For 13 films that contain chromium, the electron affinity, ionisation energy and maximum atomic spin moment were calculated in VASP 6.6.1 with PBE. The results are tabulated here.

| crystal | crystal structure | film | electron affinity (eV) | ionisation energy (eV) | max. spin moment of an atom (μB) |
|---|---|---|---|---|---|
| VCrO4(110) | I4_1md | 6.8 Å | 5.9 | 6.20 | 2.6 |
| NbCrO4(110) | I4_1md | 7.0 Å | 5.3 | 6.13 | 2.7 |
| CrS2(110) | I-42d | 5.4 Å | 5.7 | 5.75 | 2.6 |
| CrAuS2(11-20) | R-3m | 7.1 Å | 4.9 | 5.23 | 3.0 |
| NaCr2HgSe4(11-20) | – | 8 Å, Hg at the surface | 4.9 | 5.11 | 3.0 |
| CrAgS2(11-20) | R3m | 7.1 Å | 4.8 | 4.91 | 2.9 |
| NaCr2AgSe4(11-20) | – | 8 Å, Ag at the surface | 4.8 | 4.90 | 3.0 |
| CrAuO2(11-20) | R-3m | 7.6 Å | 4.3 | 4.37 | 2.8 |
| NaCrSe2(11-20) | – | 8 Å, Na at the surface | 4.1 | 4.16 | 3.1 |
| NaCrSeS(11-20) | R3m | 7.4 Å | 4.0 | 4.10 | 3.0 |
| CrCuAsBr(11-20) | R3m | 5.6 Å | 3.7 | 3.96 | 3.7 |
| YCrO3(100) | Pnma | 5.6 Å | 3.4 | 3.96 | 2.7 |
| Li2CrO3(001) | C2/c | 7.0 Å | 3.5 | 3.87 | 2.0 |

The largest electron affinity belongs to VCrO4(110), at 5.9 eV. The smallest electron affinity belongs to YCrO3(100), at 3.4 eV. Where the ionisation energy is higher, the electron affinity is usually larger too. One case against the trend: for NbCrO4(110) the ionisation energy is 6.13 eV and the electron affinity is 5.3 eV, for CrS2(110) the ionisation energy is 5.75 eV and the electron affinity is 5.7 eV. The higher ionisation energy here comes with the smaller electron affinity.